# Crystals of space group P-1 that contain oxygen: lattice parameter b, lattice parameter c and effective electron mass

The table below lists the lattice parameter b, lattice parameter c and effective electron mass of 12 crystals of space group P-1 that contain oxygen, all calculated with rev-vdW-DF2 in VASP 6.6.1.

| crystal | b (Å) | c (Å) | electron mass (mₑ) |
|---|---|---|---|
| In2Ge4O11 | 5.72 | 9.77 | 0.309 |
| Ga2Ge4O11 | 5.46 | 9.60 | 0.370 |
| Al2Ge4O11 | 5.33 | 9.58 | 0.428 |
| As3H5O10 | 5.71 | 7.23 | 0.534 |
| P3H5O10 | 5.57 | 6.95 | 0.540 |
| As2PH5O10 | 5.66 | 7.22 | 0.570 |
| Sn3SeO6 | 7.23 | 8.27 | 0.670 |
| CuPbH12N2O6 | 5.72 | 6.88 | 0.799 |
| AsP2H5O10 | 5.60 | 7.06 | 1.000 |
| SnPb5O8 | 5.86 | 8.34 | 1.166 |
| PbC2O4 | 5.67 | 6.84 | 1.813 |
| CuGeH12N2O6 | 5.38 | 6.57 | 2.921 |

Of all the crystals in the table, CuGeH12N2O6 has the largest effective electron mass, 2.921 mₑ, and In2Ge4O11 the smallest, 0.309 mₑ. If we compare two crystals, the one with the larger lattice parameter c will in most cases have the smaller effective electron mass. One exception: SnPb5O8 has a larger lattice parameter c than P3H5O10 (8.34 Å against 6.95 Å), while its effective electron mass is larger (1.166 mₑ against 0.540 mₑ). Although P3H5O10 and PbC2O4 are nearly equal in lattice parameter c, at 6.95 Å and 6.84 Å, they differ clearly in effective electron mass, at 0.540 mₑ and 1.813 mₑ. A clear trend appears in Al2Ge4O11 0.428 mₑ, Ga2Ge4O11 0.370 mₑ, In2Ge4O11 0.309 mₑ: as one element moves down its group, the effective electron mass goes down at each step. Whether all of these crystals can be made is not something these calculations reveal. Some exist only on paper.